Tabulated change in volume per atom and maximum atomic spin moment of phosphorus-doped crystals that contain sulfur

Listed below are 10 phosphorus-doped crystals that contain sulfur together with their change in volume per atom and maximum atomic spin moment, as calculated with PBEsol using the unnamed code.

| crystal | crystal structure | defect | change in volume (%) | max. spin moment of an atom (μB) |
|---|---|---|---|---|
| PtSn3SeS7 | R3m | P-doped, cell of 48 atoms | 0.011 | 0.304 |
| MgS | P6_3mc | P-doped, cell of 48 atoms | 0.524 | 0.358 |
| BaAl2Se2S2 | Cccm | P-doped, cell of 28 atoms | 0.148 | 0.387 |
| MgBe4Se4S | Imm2 | P-doped, cell of 50 atoms | 0.230 | 0.217 |
| ZnGa2S4 | P-42m | P-doped, cell of 28 atoms | 0.619 | 0.396 |
| K2SeS2 | Cmc2_1 | P-doped, cell of 30 atoms | 0.487 | 0.190 |
| KLuS2 | C2/m | P-doped, −1.5% biaxial strain in the (10-10) plane, cell of 36 atoms | 0.401 | 0.329 |
| In2SeS2 | I4_1md | P-doped, cell of 40 atoms | 0.566 | 0.379 |
| Mn2SeS | C2/m | P-doped, +3.6% biaxial strain in the (11-20) plane, cell of 36 atoms | -0.848 | 3.892 |
| KAuS | Cmcm | P-doped, cell of 24 atoms | 0.503 | 0.253 |

Here the change in volume per atom varies without clear regard to the maximum atomic spin moment. A mean change in volume per atom of 0.099 % is found for the 6 crystals that contain selenium, compared with 0.512 % for the rest. With 0.619 %, the change in volume per atom of P-doped ZnGa2S4 is the largest in the table. That of P-doped Mn2SeS, -0.848 %, is the smallest.